CP2K calculations with LDA supplied the effective electron mass and mean nearest-neighbour distance of the 10 single layers tabulated below.

\begin{tabular}{lrr}
\hline
crystal & electron mass (mₑ) & mean nearest-neighbour distance (Å) \\
\hline
ZnCdCl4 & 0.420 & 2.465 \\
ZnSnSe2 & 0.385 & 2.527 \\
SiSn3Se4S4 & 0.319 & 2.471 \\
SnSeS & 0.304 & 2.598 \\
SiSeS & 0.234 & 2.354 \\
ScSbSe3 & 0.202 & 2.689 \\
Ga2TeSe & 0.148 & 2.477 \\
Pb2SeS & 0.143 & 2.675 \\
PbSe & 0.101 & 2.737 \\
Bi2Sb2Te5S & 0.099 & 2.960 \\
\hline
\end{tabular}

Crystals with a larger effective electron mass tend to have a smaller mean nearest-neighbour distance. Against the trend, ZnSnSe2 combines a larger effective electron mass than SiSeS (0.385 mₑ versus 0.234 mₑ) with a larger mean nearest-neighbour distance (2.527 Å versus 2.354 Å). Likewise, SnSeS has a larger effective electron mass than Ga2TeSe (0.304 mₑ compared with 0.148 mₑ), while its mean nearest-neighbour distance is larger, at 2.598 Å against 2.477 Å. In this set the effective electron mass is largest for ZnCdCl4 (0.420 mₑ) and smallest for Bi2Sb2Te5S (0.099 mₑ). The 3 crystals that contain tin have a mean effective electron mass of 0.336 mₑ. The others average 0.192 mₑ.